### Films with (10-10) faces: electron affinity, band gap, ionisation energy and mean nearest-neighbour distance

This table collects calculated values for 9 films with (10-10) faces. The properties shown are electron affinity, band gap, ionisation energy and mean nearest-neighbour distance, and every value comes from PBEsol calculations in VASP.

<table>
<tr><th>crystal</th><th>crystal structure</th><th>film</th><th>electron affinity (eV)</th><th>band gap (eV)</th><th>ionisation energy (eV)</th><th>mean nearest-neighbour distance (Å)</th></tr>
<tr><td>HgS(10-10)</td><td>P6_3mc</td><td>3.6 Å</td><td>4.289</td><td>0.79</td><td>5.1</td><td>2.3604</td></tr>
<tr><td>ZnO(10-10)</td><td>wurtzite</td><td>5.6 Å</td><td>4.611</td><td>1.28</td><td>5.9</td><td>1.8769</td></tr>
<tr><td>Zn3Te2S(10-10)</td><td>–</td><td>11 Å, S at the surface</td><td>4.076</td><td>1.35</td><td>5.4</td><td>2.4478</td></tr>
<tr><td>ZnSe(10-10)</td><td>P6_3mc</td><td>10.4 Å</td><td>4.150</td><td>1.41</td><td>5.6</td><td>2.3803</td></tr>
<tr><td>BaZnO2(10-10)</td><td>P3_121</td><td>17.0 Å</td><td>2.239</td><td>1.97</td><td>4.2</td><td>2.0830</td></tr>
<tr><td>YAuO2(10-10)</td><td>P6_3/mmc</td><td>6.1 Å</td><td>2.846</td><td>2.77</td><td>5.6</td><td>2.0389</td></tr>
<tr><td>MgO(10-10)</td><td>wurtzite</td><td>14.3 Å</td><td>2.585</td><td>2.88</td><td>5.5</td><td>1.9424</td></tr>
<tr><td>MgSe(10-10)</td><td>wurtzite</td><td>3.7 Å</td><td>3.087</td><td>3.13</td><td>6.2</td><td>2.4934</td></tr>
<tr><td>BaCl2(10-10)</td><td>–</td><td>14 Å, Cl at the surface</td><td>2.263</td><td>4.59</td><td>6.9</td><td>3.0524</td></tr>
</table>

Comparing any two crystals in the table, the one with the larger electron affinity will usually have the smaller band gap. This is a general pattern rather than a rule without exceptions. One exception is given by MgSe(10-10) and BaZnO2(10-10), with values of electron affinity of 3.087 eV and 2.239 eV and values of band gap of 3.13 eV and 1.97 eV. Here the crystal with the larger electron affinity, MgSe(10-10), has the larger band gap. The crystal with the largest band gap is BaCl2(10-10) (4.59 eV), and the one with the smallest band gap is HgS(10-10) (0.79 eV).